Calculations with PBEsol in VASP 6.6.1 give the mean nearest-neighbour distance and formation energy of the 11 crystals of space group I4_1/amd shown in the table.

```
crystal,mean nearest-neighbour distance (Å),formation energy (eV/atom)
NbIn,2.9171,0.08
Cd2AgSn2,2.8470,0.05
TlAgSe2,2.7237,-0.13
TiAl2,2.7151,-0.44
LiBiTe2,3.0490,-0.48
BaGe2,2.7660,-0.54
EuVSe4,2.3636,-0.88
TaNbN2,2.1793,-1.15
LiScSe2,2.6724,-1.58
LiFeO2,1.9504,-1.61
CaFe2O4,2.0147,-1.72
```

Among these crystals the mean nearest-neighbour distance is largest for LiBiTe2 (3.0490 Å) and smallest for LiFeO2 (1.9504 Å). A higher formation energy tends to go with a larger mean nearest-neighbour distance. The tendency does not hold for Cd2AgSn2 and LiBiTe2: the formation energy of Cd2AgSn2 is higher (0.05 eV/atom against -0.48 eV/atom), while its mean nearest-neighbour distance is smaller (2.8470 Å against 3.0490 Å). The formation energy of LiScSe2 (-1.58 eV/atom) is close to that of LiFeO2 (-1.61 eV/atom), while the mean nearest-neighbour distance is 2.6724 Å and 1.9504 Å respectively.